Listed below are the density of states near the Fermi level, mean nearest-neighbour distance and density of 14 crystals that contain palladium, as calculated using vdW-DF3-opt1 and the Quantum ESPRESSO code.

```
crystal        structure  DOS within 0.2 eV of the Fermi level (states/eV per atom)  mean nearest-neighbour distance (Å)  density (g/cm³)
AlPd7              Fm-3m                                                        1.3                               2.7454            10.95
TaPd           CsCl type                                                        1.3                               2.7748            14.51
TaPd                R-3m                                                        0.8                               2.8369            14.75
InPd5              P-62m                                                        0.8                               2.7770            11.57
NiPdSn            I4/mmm                                                        0.7                               2.6584             9.86
Pd2Si       antifluorite                                                        0.6                               2.4628             8.70
PdTe           NiAs type                                                        0.5                               2.7949             9.09
CuPd2Sn           P4/mmm                                                        0.4                               2.7657            10.74
PdIrO2              R-3m                                                        0.3                               2.0164            11.00
CoNiPd2Si4            Pm                                                        0.3                               2.3260             6.91
NiPd2RuSi4            Pm                                                        0.2                               2.3818             7.33
NiPd2IrSi4            Pm                                                        0.2                               2.3757             8.53
CoPdO2              R-3m                                                        0.2                               1.9112             8.11
PdRhO2              R-3m                                                        0.2                               2.0010             8.40
```

The largest mean nearest-neighbour distance in the table is that of TaPd (R-3m), at 2.8369 Å, whereas CoPdO2, at 1.9112 Å, has the smallest. Crystals with a higher density of states near the Fermi level tend to have a larger mean nearest-neighbour distance as well. Not all crystals follow this pattern. The density of states near the Fermi level is higher for AlPd7 (1.3 states/eV per atom) than for PdTe (0.5 states/eV per atom), whereas the mean nearest-neighbour distance of AlPd7 (2.7454 Å) is smaller than that of PdTe (2.7949 Å). Calculations of this kind do not establish whether all of these crystals can be made, and some of them exist only on paper.